Calculated volume per atom, formation energy and density of crystals of space group Imm2 that contain antimony

Using VASP 6.6.1 at the PBEsol level, we calculated the volume per atom, formation energy and density of 10 crystals of space group Imm2 that contain antimony. The results are tabulated below.

```
crystal         volume per atom (Å³)  formation energy (eV/atom)  density (g/cm³)
TaNbSb2                       20.680                      -0.109            10.39
Na2LiLu3Rh3Sb3                18.094                      -0.639             9.57
Hf2Pb4Sb2O13                  14.307                      -2.077             9.05
GaB2Sb3                       20.986                       0.298             6.02
AlGaTlSb3                     31.338                      -0.002             5.88
AlIn2Sb2N                     24.434                      -0.045             5.82
Ba3SrBiSb                     41.673                      -0.843             5.51
AlGaIn6Sb6P2                  30.772                      -0.087             5.32
BaSr3BiSb                     38.192                      -0.805             5.30
Al4B4SbAsP6                   16.828                      -0.094             3.29
```

Of the crystals listed, GaB2Sb3 has the highest formation energy (0.298 eV/atom) and Hf2Pb4Sb2O13 the lowest (-2.077 eV/atom). In this table, the volume per atom and the formation energy show no clear relationship. For the 3 entries that contain gallium, the mean formation energy comes to 0.070 eV/atom. For all other entries it is -0.659 eV/atom.